We calculated the bulk modulus, mean nearest-neighbour distance and Young's modulus for 16 crystals of three elements and collected the results in the table below. The method was MACE-MPA-0, and the program was MACE. Unlike the other columns, the mean atomic mass needed no calculation. We worked it out from the formula.

```
crystal    structure  bulk modulus (GPa)  mean nearest-neighbour distance (Å)  Young's modulus (GPa)  mean atomic mass (u)
SrPbSe2         R-3m               40.56                               3.1357                     61                   113
ZrZn2Al       P4/mmm              120.35                               2.8746                    192                    62
AuPd3Pt         Pmmm              162.21                               2.7968                    131                   142
Ta3Nb3Pb2        R32              153.60                               2.7462                    153                   154
CsAu3Se2       P-3m1                7.20                               2.7180                      8                   147
Ti2AlCo       P4/mmm              138.20                               2.6777                    116                    45
Ga2Ni3Ag3       Pmmm              115.88                               2.6311                    104                    80
MnCd3Se4        Pmm2               41.55                               2.6309                     35                    89
AlCuAg          I4mm               98.46                               2.6141                     63                    66
TaVGe2          R-3m              135.13                               2.5238                    144                    94
Cr2AlCo        F-43m              142.26                               2.4912                    208                    47
LaNbS4          C2/c               57.33                               2.4458                     58                    60
GePbO4          Cmmm              164.40                               1.9705                    196                    57
ZnAl5O8        F-43m              205.88                               1.8933                    257                    23
Zr3Si3N8          C2              141.25                               1.8128                    153                    34
Zr2Si3O10       Imm2               47.32                               1.7058                     40                    28
```

Of all the crystals, ZnAl5O8 had the highest bulk modulus (205.88 GPa), while CsAu3Se2 had the lowest (7.20 GPa). The Young's modulus and the bulk modulus tended to move together. Crystals whose Young's modulus was higher mostly had a bulk modulus that was higher.

Not all crystals followed this. Compared with AuPd3Pt, ZrZn2Al had a higher Young's modulus, 192 GPa against 131 GPa, and still a lower bulk modulus, 120.35 GPa against 162.21 GPa. Averaged over the 3 crystals that contain selenium, the bulk modulus was 29.77 GPa. Averaged over the others, it was 129.41 GPa.